A table of crystals of space group I4mm that contain oxygen with their band gap, mean nearest-neighbour distance and density of states near the Fermi level

The table below lists the band gap, mean nearest-neighbour distance and density of states near the Fermi level of 8 crystals of space group I4mm that contain oxygen, all calculated with PBEsol in VASP.

```
crystal    band gap (eV)  mean nearest-neighbour distance (Å)  DOS within 0.2 eV of the Fermi level (states/eV per atom)
BaSrIrO4            0.00                               2.1616                                                       0.54
BaIrPbO4            0.00                               2.1553                                                       0.46
BaCaIrO4            0.00                               2.1166                                                       0.56
CdCu2GeO4           0.00                               2.0057                                                       0.37
BaMgIrO4            0.00                               2.0432                                                       0.52
CaCuPbO4            0.00                               2.0244                                                       0.29
CaGdCuO4            0.00                               2.0141                                                       0.26
LaScNiO4            0.00                               1.9751                                                       0.26
```

The mean nearest-neighbour distance is largest for BaSrIrO4, at 2.1616 Å, and smallest for LaScNiO4, at 1.9751 Å. In most of the table, the mean nearest-neighbour distance grows with the density of states near the Fermi level, so that a higher density of states near the Fermi level tends to come with a larger mean nearest-neighbour distance. One exception: BaCaIrO4 has a higher density of states near the Fermi level than BaSrIrO4 (0.56 states/eV per atom against 0.54 states/eV per atom), while its mean nearest-neighbour distance is smaller (2.1166 Å against 2.1616 Å). A clear trend appears in BaMgIrO4 2.0432 Å, BaCaIrO4 2.1166 Å, BaSrIrO4 2.1616 Å: as one element moves down its group, the mean nearest-neighbour distance goes up at each step.